# Crystals of space group Imm2 compared by lattice parameter a and Fermi velocity

Using VASP 6.6.1 with PBE+D3(BJ), we computed the lattice parameter a and Fermi velocity of 6 crystals of space group Imm2. The table summarizes the results. The mean atomic mass is not a calculated result but follows from the formula.

```
crystal,a (Å),mean atomic mass (u),mean Fermi velocity (×10⁵ m/s)
InAgBi,3.2287,144,9.1
AgS2N,2.8189,46,4.2
VTeBrCl,3.2605,73,2.6
VSeBrCl,3.5191,61,1.5
VBrClO,3.5473,46,1.4
VSBrCl,3.5449,50,1.3
```

Across the table, lattice parameter a and Fermi velocity mostly move in opposite directions, a larger lattice parameter a usually meaning a lower Fermi velocity. Compare InAgBi and AgS2N: InAgBi has the larger lattice parameter a, 3.2287 Å against 2.8189 Å, yet its Fermi velocity of 9.1 ×10⁵ m/s is higher than the 4.2 ×10⁵ m/s found for AgS2N. Down the group, the Fermi velocity rises at every step: VSBrCl 1.3 ×10⁵ m/s, VSeBrCl 1.5 ×10⁵ m/s, VTeBrCl 2.6 ×10⁵ m/s.